The following table holds results for 11 crystals of space group Pm that contain platinum, namely their Young's modulus and volume per atom. These were computed with EAM in LAMMPS.

| crystal | Young's modulus (GPa) | volume per atom (Å³) |
|---|---|---|
| NiCu8Ag6Pt | 92 | 14.2 |
| Fe7Ni3Pt4 | 118 | 12.0 |
| Fe6Co2Ni3Pt | 118 | 11.4 |
| FeCoNiPt | 137 | 11.8 |
| Fe3CoNi6Pt2 | 154 | 11.4 |
| Co10NiPt5 | 159 | 12.0 |
| Fe3Co3Ni5Pt | 160 | 11.3 |
| Fe3Pt5 | 171 | 13.4 |
| Co2Pd5Pt | 173 | 13.9 |
| FeCoNi8PdPt | 174 | 11.5 |
| Fe9CoPdPt | 210 | 11.8 |

In this table, the Young's modulus and the volume per atom show no clear relation to each other. The 8 crystals that contain iron have a mean volume per atom of 11.8 Å³, against 13.4 Å³ for the rest. The calculations describe the crystals as given, but they do not establish that all of them can be made. Some have so far existed only on paper.